For 8 films with (010) faces, we calculated density of states near the Fermi level and net spin moment per atom with r2SCAN as implemented in VASP 6.6.1, and the results are collected below. For the structures, we relied on a prior relaxation with PBEsol.

| crystal | crystal structure | film | DOS within 0.2 eV of the Fermi level (states/eV per atom) | net moment per atom (μB) |
|---|---|---|---|---|
| VMo2Si5Ge(010) | Cm | 9.0 Å | 0.49 | 0.09 |
| Zr2VN3(010) | Immm | 4.5 Å | 0.44 | 0.27 |
| NbVO4(010) | Pmma | 7.8 Å | 0.34 | 0.33 |
| FeNiB2(010) | Pmc2_1 | 11.7 Å | 0.39 | 0.37 |
| NbMnP(010) | Pnma | 5.4 Å | 0.72 | 0.97 |
| CoNiRu(010) | Pmm2 | 8.9 Å | 1.17 | 1.00 |
| MnCoP(010) | Pnma | 3.4 Å | 0.74 | 1.63 |
| Fe3Co2(010) | Fmmm | 3.9 Å | 0.73 | 2.45 |

If you compare crystals two at a time, the one with the higher density of states near the Fermi level mostly also has the larger net spin moment per atom. The tendency does not hold for VMo2Si5Ge(010) compared with NbVO4(010). Although the density of states near the Fermi level of VMo2Si5Ge(010) is higher, at 0.49 states/eV per atom against 0.34 states/eV per atom, its net spin moment per atom of 0.09 μB is smaller than the 0.33 μB of NbVO4(010).

Likewise, when we compare CoNiRu(010) with Fe3Co2(010), we see a higher density of states near the Fermi level for CoNiRu(010) (1.17 states/eV per atom vs. 0.73 states/eV per atom) together with a smaller net spin moment per atom (1.00 μB vs. 2.45 μB). At one end of the density of states near the Fermi level range we find CoNiRu(010) with 1.17 states/eV per atom, and at the other end NbVO4(010) with 0.34 states/eV per atom. Among the crystals that contain cobalt, 3 in number, the mean density of states near the Fermi level is 0.88 states/eV per atom. For the other crystals it is 0.48 states/eV per atom. The density of states near the Fermi level hardly separates NbMnP(010) (0.72 states/eV per atom) from Fe3Co2(010) (0.73 states/eV per atom), while the net spin moment per atom does: 0.97 μB for NbMnP(010), 2.45 μB for Fe3Co2(010).